Data on films with (110) faces: ionisation energy and electron affinity

The table below lists the ionisation energy and electron affinity of 7 films with (110) faces, all calculated with BLYP in VASP. The geometries were taken from an earlier relaxation with PBE.

<table>
<tr><th>crystal</th><th>crystal structure</th><th>film</th><th>ionisation energy (eV)</th><th>electron affinity (eV)</th></tr>
<tr><td>In2Ge2O7(110)</td><td>C2/m</td><td>15.9 Å</td><td>7.26</td><td>5.8</td></tr>
<tr><td>HfPtSe2S2(110)</td><td>Imm2</td><td>10.6 Å</td><td>5.37</td><td>5.1</td></tr>
<tr><td>YScN2(110)</td><td>P4/mmm</td><td>11.8 Å</td><td>2.99</td><td>2.8</td></tr>
<tr><td>AlAs(110)</td><td>zinc blende</td><td>10.1 Å</td><td>5.11</td><td>4.1</td></tr>
<tr><td>InSb(110)</td><td>zinc blende</td><td>7.0 Å</td><td>4.36</td><td>4.0</td></tr>
<tr><td>ScBN2(110)</td><td>C2/m</td><td>7.8 Å</td><td>4.14</td><td>2.3</td></tr>
<tr><td>ZnO(110)</td><td>rock salt</td><td>13.8 Å</td><td>5.01</td><td>5.0</td></tr>
</table>

The electron affinity and the ionisation energy tend to rise together: where the electron affinity is larger, the ionisation energy is mostly higher too. This is not without exceptions. YScN2(110), whose electron affinity of 2.8 eV is larger than that of ScBN2(110) (2.3 eV), has an ionisation energy of 2.99 eV, which is lower than the 4.14 eV of ScBN2(110). The ionisation energy is highest for In2Ge2O7(110), at 7.26 eV, and lowest for YScN2(110), at 2.99 eV.